### Band gap, ionisation energy and electron affinity calculated for films that contain silicon

For 12 films that contain silicon we calculated the band gap, ionisation energy and electron affinity with HSE06@PBE, using GPAW. The results are collected in the table below. Structural relaxation had been performed separately, using PBE, before the properties were calculated.

```
crystal        crystal structure              film  band gap (eV)  ionisation energy (eV)  electron affinity (eV)
HfSiO4(110)                F-43m             5.8 Å          6.324                    9.01                    2.69
LiSi2N3(110)              Cmc2_1            13.8 Å          5.036                    6.44                    1.41
Si2N2O(010)               Cmc2_1             8.3 Å          4.415                    7.49                    3.08
SiO2(001)                 rutile            16.2 Å          4.401                    8.13                    3.73
In2Si2O7(110)               C2/m             5.2 Å          3.683                    8.62                    4.94
MgSiN2(100)               Pna2_1            10.6 Å          3.415                    5.69                    2.27
SnSiO4(110)             I4_1/amd             4.6 Å          3.230                    9.16                    5.93
SiC(110)             zinc blende   9.2 Å, H-capped          2.989                    5.69                    2.70
SiGe(100)                   Pmma   4.0 Å, H-capped          2.841                    5.43                    2.59
ZnSiN2(11-20)               P3m1             9.2 Å          2.418                    6.16                    3.74
SiGe3(11-20)                 R3m   6.0 Å, H-capped          2.007                    5.03                    3.02
Si3Ge(001)                  P2/m  20.3 Å, H-capped          1.206                    4.71                    3.50
```

The band gap and the ionisation energy broadly increase together across the table. The comparison of LiSi2N3(110) with SnSiO4(110) runs counter to this trend. Although LiSi2N3(110) has the larger band gap of the two (5.036 eV against 3.230 eV), its ionisation energy is lower (6.44 eV against 9.16 eV).

At 6.324 eV, the band gap of HfSiO4(110) is the largest in the set. The smallest value, 1.206 eV, belongs to Si3Ge(001). Crystals that contain germanium, of which there are 3, show a mean band gap of 2.018 eV, against 3.990 eV for the rest of the table.